This entry collects calculated values of the surface energy, density of states near the Fermi level and work function for 9 films with (110) faces. All calculations were carried out in Quantum ESPRESSO at the PBEsol level.

\begin{tabular}{lrrrrr}
\hline
crystal & crystal structure & film & surface energy (J/m²) & DOS within 0.2 eV of the Fermi level (states/eV per atom) & work function (eV) \\
\hline
ZrTaCN(110) & P4/mmm & 9.0 Å & 1.73 & 0.410 & 3.0 \\
Li2GaRh(110) & F-43m & 8.4 Å & 1.19 & 0.432 & 3.7 \\
ZrTiSi2Ge2(110) & F222 & 6.5 Å & 1.91 & 0.500 & 4.3 \\
MnAlCo2(110) & Heusler & 9.9 Å & 2.71 & 0.931 & 4.8 \\
V2W3(110) & C2/m & 4.1 Å & 3.46 & 1.144 & 4.5 \\
CuAgO4(110) & Imma & 6.1 Å & 0.43 & 0.809 & 6.9 \\
WMo2(110) & I4/mmm & 6.6 Å & 3.38 & 1.000 & 4.8 \\
TaVWSi6(110) & I4mm & 9.0 Å & 2.42 & 0.725 & 4.3 \\
ZrAlCu2(110) & Heusler & 4.4 Å & 1.90 & 0.776 & 4.3 \\
\hline
\end{tabular}

Among the crystals listed, V2W3(110) has the highest density of states near the Fermi level, at 1.144 states/eV per atom, and ZrTaCN(110) the lowest, at 0.410 states/eV per atom. For most pairs of crystals in the table, the one with the larger work function also has the higher density of states near the Fermi level. One departure from this pattern concerns CuAgO4(110) and V2W3(110). The work function of CuAgO4(110) is larger (6.9 eV against 4.5 eV), while its density of states near the Fermi level is lower (0.809 states/eV per atom against 1.144 states/eV per atom).